# Crystals of space group C2 that contain oxygen and their calculated longitudinal speed of sound, volume per atom, transverse speed of sound and bulk modulus

The following values are calculated, not measured: longitudinal speed of sound, volume per atom, transverse speed of sound and bulk modulus for 10 crystals of space group C2 that contain oxygen, obtained with MACE-MPA-0+D3(BJ) in MACE.

```
crystal	longitudinal speed of sound (km/s)	volume per atom (Å³)	transverse speed of sound (km/s)	bulk modulus (GPa)
GeC3O8	7.1	9.2	4.5	82.7
GeC2O6	7.5	9.4	4.4	117.4
Si2CO6	8.0	10.5	4.9	94.5
Zr3Hf3Si2O16	6.1	10.8	2.3	218.9
LaLuTa2O8	5.3	12.7	2.8	153.7
Ti2CO6	4.4	13.4	2.3	35.0
Si4GeSnO12	5.0	13.5	3.1	40.3
LiCuAg6O4	3.9	14.1	1.6	91.2
SiGeSn2O8	2.7	16.2	1.9	11.4
Cs2BiSbO4	2.6	23.7	1.5	24.2
```

As a rule, though not without exceptions, a larger volume per atom goes together with a lower longitudinal speed of sound in this table. Compare Si2CO6 with GeC3O8. The volume per atom is 10.5 Å³ for Si2CO6 and 9.2 Å³ for GeC3O8, so it is larger for Si2CO6, yet the longitudinal speed of sound of Si2CO6, 8.0 km/s, is higher than the 7.1 km/s of GeC3O8.

A mean volume per atom of 10.6 Å³ is found for the 4 crystals that contain carbon, compared with 15.2 Å³ for the remainder. Of the crystals listed, Cs2BiSbO4 has the largest volume per atom, at 23.7 Å³, while GeC3O8 has the smallest, at 9.2 Å³.